**The gap between filled and empty levels and outward shift of the neighbours of selenium vacancies**

The 11 selenium vacancies in the table below are compared by their gap between filled and empty levels and outward shift of the neighbours. Every entry is a calculated value, obtained with PBE as implemented in VASP.

| crystal | crystal structure | defect | gap between filled and empty levels (eV) | mean outward shift of neighbours (Å) |
|---|---|---|---|---|
| Mg4ZnSe5 | I4/m | Se vacancy (next to 4 Mg and 2 Zn), cell of 29 atoms | 0.022 | 0.311 |
| SnSe2 | Fd-3m | Se vacancy, cell of 23 atoms | 0.000 | 0.163 |
| SnSeS | Imma | Se vacancy, cell of 23 atoms | 0.247 | 0.128 |
| GeSb2Te2Se2 | – | Se vacancy (6-fold site), sheet, cell of 27 atoms | 0.259 | -0.017 |
| Pb2TeSe | R-3m | Se vacancy, cell of 31 atoms | 0.060 | -0.062 |
| Pb3SeS2 | I4/mmm | Se vacancy, cell of 29 atoms | 0.112 | -0.095 |
| ZnCd2HgSe4 | P3m1 | Se vacancy (next to 1 Cd and 3 Hg), cell of 31 atoms | 0.830 | -0.099 |
| Cd4TeSe2S | P3m1 | Se vacancy (site 2 of 2), cell of 31 atoms | 0.531 | -0.208 |
| MgCd4Se5 | R3m | Se vacancy (site 1 of 5), cell of 29 atoms | 0.975 | -0.226 |
| ZnCd4TeSe4 | R3m | Se vacancy (site 3 of 4), cell of 29 atoms | 0.254 | -0.302 |
| Bi2Se3O10 | C2/c | Se vacancy (4-fold site), cell of 29 atoms | 0.917 | -0.690 |

The spread in gap between filled and empty levels is bounded by the Se vacancy in SnSe2, at 0.000 eV, and the Se vacancy in MgCd4Se5, at 0.975 eV. As a rule, though not without exceptions, the outward shift of the neighbours falls as the gap between filled and empty levels rises. The tendency does not hold everywhere. For the Se vacancy in ZnCd2HgSe4, the gap between filled and empty levels is 0.830 eV, above the 0.254 eV of the Se vacancy in ZnCd4TeSe4, but the outward shift of the neighbours of the Se vacancy in ZnCd2HgSe4, -0.099 Å, is larger than that of the Se vacancy in ZnCd4TeSe4, -0.302 Å. Those 4 crystals that contain cadmium average 0.647 eV in gap between filled and empty levels, while the remaining ones average 0.231 eV.